The table lists the band gaps of 16 crystals of four elements, as calculated with AM05 in VASP. The geometries were taken from an earlier relaxation with HSE06. The column of mean atomic mass is taken from the formulae and does not depend on the calculations.

| crystal | structure | mean atomic mass (u) | band gap (eV) |
|---|---|---|---|
| Sr2ScRuO6 | C2/m | 42 | 0.00 |
| Ca2ScRuO6 | C2/m | 32 | 0.00 |
| Zr2Hf2SeS7 | Cm | 70 | 0.35 |
| Ca3Zr2HfN6 | C2/m | 47 | 0.42 |
| Ca3ZrHf2N6 | C2/m | 54 | 0.43 |
| GaCdAsS | R3m | 72 | 0.50 |
| Ba2AgSbO6 | I4/m | 60 | 0.90 |
| AlCdAsS | R3m | 62 | 1.21 |
| AlGaCu2O4 | P2/m | 36 | 1.49 |
| AlGaCu2O4 | P2/c | 36 | 1.49 |
| Ba2HfTiO6 | P4/mmm | 60 | 1.81 |
| ZrSnPb2O6 | Pmm2 | 72 | 2.76 |
| LaLu3Al4O12 | Im-3m | 48 | 3.14 |
| LaLuAl2O6 | P4/mmm | 46 | 3.20 |
| La3LuAl4O12 | Im-3m | 45 | 3.36 |
| Ba2LaTaO6 | R-3 | 69 | 3.70 |

The 4 crystals that contain lanthanum have a mean band gap of 3.35 eV, against 0.95 eV for the remaining ones. The band gap and the mean atomic mass vary largely independently of each other in the table.